Each row is one of 19 point defects in crystals that contain cobalt. The columns hold maximum atomic spin moment and density of states near the Fermi level. The values come from LDA calculations run in GPAW. Geometries were taken from a PBEsol relaxation done beforehand.

```
crystal      crystal structure                                            defect  max. spin moment of an atom (μB)  DOS within 0.4 eV of the Fermi level (states/eV per atom)
TaCo6W                   P-6m2                                          16.7% Pt                              0.00                                                        0.9
Ti3Co3SiGe2              P-62m                                          16.7% Ru                              0.09                                                        0.8
TiTaCoRu                  P4mm                                            25% Ni                              0.23                                                        1.0
CoSi                 CsCl type                                          12.5% Pt                              0.23                                                        0.8
Al2Co                CdI2 type                                            25% Ga                              0.33                                                        0.7
TaNbCo6                  Fm-3m                      Ta vacancy, cell of 31 atoms                              0.40                                                        1.3
Co3S4                    Fd-3m                                          16.7% Al                              0.52                                                        0.6
YCo5                    P6/mmm                                            10% Ni                              1.37                                                        1.5
Co                         fcc                        Zn-doped, cell of 27 atoms                              1.57                                                        1.2
Zn2Co3                    P3m1                                          16.7% Al                              1.57                                                        0.9
Co3Ir2                   P-6m2                                            25% Ni                              1.65                                                        1.3
Co2Ni3Pd                  P3m1  16.7% Zn, −3% biaxial strain in the (0001) plane                              1.68                                                        1.2
Co2Pt                CdI2 type                                            25% Cu                              1.70                                                        1.0
CoNiPd                   P-3m1                                            25% Zn                              1.78                                                        1.2
Co2Pd                    P-6m2                                            25% Au                              1.87                                                        1.1
Mn2Co21B6                Fm-3m                 Mn interstitial, cell of 30 atoms                              2.15                                                        1.1
FeCo2B                    Pnma                                            25% Mn                              2.33                                                        1.0
CsCoCl3               P6_3/mmc                                            25% Cu                              2.43                                                        0.7
Fe5Co3                   Im-3m                      Co vacancy, cell of 31 atoms                              2.58                                                        0.9
```

No clear trend links maximum atomic spin moment and density of states near the Fermi level in these data. The maximum atomic spin moment ranges from 0.00 μB for TaCo6W with 16.7% Pt to 2.58 μB for the Co vacancy in Fe5Co3.